**Calculated minimum direct gap and effective hole mass for crystals of space group R3**

Using CP2K 2026.2 with PBEsol, the minimum direct gap and effective hole mass of 18 crystals of space group R3 were calculated, and they are listed in the following table. The mean atomic mass was not calculated with the method above. It follows from the chemical formula.

| crystal | minimum direct gap (eV) | mean atomic mass (u) | hole mass (mₑ) |
|---|---|---|---|
| Y2ScBiO6 | 3.159 | 52.77 | 5.095 |
| La5AlO9 | 3.843 | 57.70 | 4.673 |
| LuAl3O6 | 5.016 | 35.19 | 2.363 |
| LiTa2HO6 | 3.735 | 46.58 | 2.192 |
| Al3InO6 | 3.680 | 29.18 | 2.045 |
| Ga2InBiO6 | 2.318 | 55.92 | 2.019 |
| Nb2PbO6 | 2.679 | 54.33 | 1.950 |
| YGa2InO6 | 2.411 | 43.92 | 1.928 |
| Al3GaO6 | 4.753 | 24.67 | 1.845 |
| Zn3TeO6 | 1.125 | 41.97 | 1.810 |
| LaTaPb2O6 | 2.354 | 83.03 | 1.513 |
| ScAl2BiO6 | 2.803 | 40.39 | 1.431 |
| ScAl2InS6 | 2.084 | 40.61 | 1.026 |
| YScAl2O6 | 4.799 | 28.38 | 1.007 |
| ScAl2GaSe6 | 0.846 | 64.25 | 0.809 |
| AlGaIn2S6 | 0.977 | 51.87 | 0.628 |
| Li2TaNbS6 | 0.530 | 48.01 | 0.482 |
| Sc2AlGaSe6 | 1.184 | 66.04 | 0.312 |

The effective hole mass of Y2ScBiO6, 5.095 mₑ, is the largest value in the table, and that of Sc2AlGaSe6, 0.312 mₑ, is the smallest. As a tendency, the minimum direct gap increases with the effective hole mass, so crystals with a larger effective hole mass mostly show a larger minimum direct gap. Ga2InBiO6 and YScAl2O6 break the pattern. The effective hole mass is 2.019 mₑ for Ga2InBiO6 and 1.007 mₑ for YScAl2O6, yet the minimum direct gap of Ga2InBiO6, 2.318 eV, is smaller than the 4.799 eV of YScAl2O6. The tendency also fails for Y2ScBiO6 and Al3GaO6. Although Y2ScBiO6 has the larger effective hole mass, 5.095 mₑ against 1.845 mₑ for Al3GaO6, its minimum direct gap of 3.159 eV is smaller than that of Al3GaO6, which is 4.753 eV.